**Mean nearest-neighbour distance, minimum direct gap and electron affinity of films with (10-10) faces**

Below are mean nearest-neighbour distance, minimum direct gap and electron affinity of 9 films with (10-10) faces. All values were calculated with PBE using SIESTA 5.4.2.

```
crystal         crystal structure                    film  mean nearest-neighbour distance (Å)  minimum direct gap (eV)  electron affinity (eV)
NaS(10-10)                  P-62m                   4.4 Å                                2.448                    1.681                     2.2
HfC(10-10)                 P6_3mc                   9.8 Å                                2.151                    0.293                     2.8
MgTe(10-10)              wurtzite                  15.8 Å                                2.797                    2.438                     3.4
AlP(10-10)               wurtzite                  16.8 Å                                2.366                    1.939                     3.7
CdPbSeS(10-10)             P6_3mc                   3.6 Å                                2.657                    1.643                     3.7
PbSnS2(10-10)                R-3m                   6.0 Å                                2.688                    0.458                     3.9
Zn4Se3S(10-10)                  –  14 Å, S at the surface                                2.403                    1.806                     4.0
CdS(10-10)               wurtzite                   7.2 Å                                2.497                    1.792                     4.1
GaN(10-10)               wurtzite                  11.0 Å                                1.920                    1.526                     4.2
```

Sorting by electron affinity gives no recognizable pattern in mean nearest-neighbour distance. The electron affinity is largest for GaN(10-10) at 4.2 eV and smallest for NaS(10-10) at 2.2 eV.